**Computed values of ionisation energy, band gap and mean nearest-neighbour distance for films with (0001) faces**

This table holds calculated ionisation energy, band gap and mean nearest-neighbour distance for 13 films with (0001) faces. I ran the calculations in VASP 6.6.1 at the PBEsol level.

```
crystal        crystal structure                     film  ionisation energy (eV)  band gap (eV)  mean nearest-neighbour distance (Å)
Al2O3(0001)                    –  13 Å, Al at the surface                     6.6           4.91                                1.817
AlCoO3(0001)                 R-3                   12.9 Å                     5.9           0.77                                1.830
AlGaO3(0001)                 R-3                   17.7 Å                     6.7           3.78                                1.868
Sc2O3(0001)                 R-3c                    7.1 Å                     8.4           4.78                                2.025
In2O3(0001)                 R-3c                    4.8 Å                     5.7           1.21                                2.032
InAu3O2(0001)               R-3m                    6.8 Å                     4.8           0.48                                2.070
Sr3GaN3(0001)             P6_3/m                    5.4 Å                     3.4           0.83                                2.184
Lu2O3(0001)                P-3m1                   17.2 Å                     6.5           3.62                                2.219
GaP(0001)                   R-3m                    6.4 Å                     4.9           1.93                                2.245
Gd2O3(0001)                P-3m1                    5.8 Å                     5.9           2.94                                2.303
AlInTe3(0001)                R-3                    6.5 Å                     5.1           0.34                                2.759
Na3P(0001)              P6_3/mmc                   13.2 Å                     2.6           0.48                                2.877
Te(0001)                       –  12 Å, Te at the surface                     5.2           0.18                                3.048
```

Crystals with a higher ionisation energy mostly have a larger band gap as well. One deviation concerns Te(0001) and Sr3GaN3(0001): with 5.2 eV against 3.4 eV, Te(0001) has the higher ionisation energy, yet its band gap, 0.18 eV, is smaller than the 0.83 eV of Sr3GaN3(0001).